### The net spin moments per atom of crystals that contain oxygen, as calculated

For 10 crystals that contain oxygen, I calculated the net spin moments per atom with LAK in VASP, and the results are in the table below. Before these calculations, I relaxed the structures with PBEsol. The mean atomic mass in the table is not a calculated result. It follows directly from the formula.

| crystal | structure | net moment per atom (μB) | mean atomic mass (u) |
|---|---|---|---|
| CuCrO2 | C2/m | 0.00 | 36.88 |
| Ti3VO8 | C2/m | 0.08 | 26.88 |
| V2CuO6 | C2/m | 0.11 | 29.05 |
| TiVO4 | P-42_1m | 0.17 | 27.13 |
| Ba2ZrRuO6 | Fm-3m | 0.20 | 56.29 |
| Sr2RuPbO6 | I4/m | 0.25 | 57.95 |
| FePb2BiO6 | P4/mmm | 0.45 | 77.52 |
| Sc2FeBiO6 | Cm | 0.50 | 45.07 |
| ZnCoTeO | P3m1 | 0.66 | 66.98 |
| Zn2Co2TeSeO2 | P3m1 | 0.70 | 60.90 |

Crystals with a larger net spin moment per atom mostly have a higher mean atomic mass as well, though not in every case. TiVO4 doesn't follow this. Its net spin moment per atom is larger than that of CuCrO2 (0.17 μB against 0.00 μB), yet its mean atomic mass, 27.13 u, is lower than the 36.88 u of CuCrO2. The same goes for Sc2FeBiO6 compared with Sr2RuPbO6. Its net spin moment per atom is larger, 0.50 μB versus 0.25 μB, but its mean atomic mass, at 45.07 u, is lower than the 57.95 u of Sr2RuPbO6. Of all the crystals here, Zn2Co2TeSeO2 has the largest net spin moment per atom (0.70 μB) and CuCrO2 the smallest (0.00 μB). Taking the 3 crystals that contain vanadium, the mean net spin moment per atom is 0.12 μB, against 0.39 μB for the rest.